## Crystals of three elements: density of states near the Fermi level and formation energy

We calculated the density of states near the Fermi level and formation energy of 12 crystals of three elements with PBE in VASP 6.6.1, and the table summarizes the results. The mean atomic mass is included for reference. It is fixed by the formula, not computed.

| crystal | mean atomic mass (u) | DOS within 0.2 eV of the Fermi level (states/eV per atom) | formation energy (eV/atom) |
|---|---|---|---|
| Li4InGe (P-6m2) | 36 | 0.32 | −0.248 |
| NbWO5 (I4mm) | 51 | 0.28 | −2.263 |
| Co2PtSi6 (Immm) | 53 | 0.30 | −0.466 |
| Fe5CoNi4 (C2/m) | 57 | 0.78 | −0.043 |
| TiCr2Ge6 (C222) | 65 | 0.38 | −0.067 |
| Ga3Sb2P (I4/mmm) | 81 | 0.48 | 0.075 |
| LaGaSe3 (cubic perovskite) | 89 | 0.33 | −0.894 |
| AlNiPt (P3m1) | 94 | 0.66 | −0.442 |
| PdIr3Ge4 (Pm) | 122 | 0.32 | −0.369 |
| CdSnTe3 (R3m) | 123 | 0.58 | −0.167 |
| NiCuIr2 (I4/mmm) | 127 | 1.47 | 0.157 |
| GaPt6Pb (P4/mmm) | 181 | 0.53 | −0.262 |

Of all the crystals listed, NiCuIr2 has the highest density of states near the Fermi level, at 1.47 states/eV per atom. The lowest value belongs to NbWO5, at 0.28 states/eV per atom. The formation energy and the density of states near the Fermi level tend to go together in this table: a higher formation energy usually comes with a higher density of states near the Fermi level. The trend does not hold for TiCr2Ge6 and AlNiPt. The formation energy is −0.067 eV/atom for TiCr2Ge6 and −0.442 eV/atom for AlNiPt, while the density of states near the Fermi level is 0.38 states/eV per atom and 0.66 states/eV per atom respectively, so the density of states near the Fermi level of TiCr2Ge6 is lower. The mean density of states near the Fermi level is 0.97 states/eV per atom for the 3 crystals that contain nickel and 0.39 states/eV per atom for all others.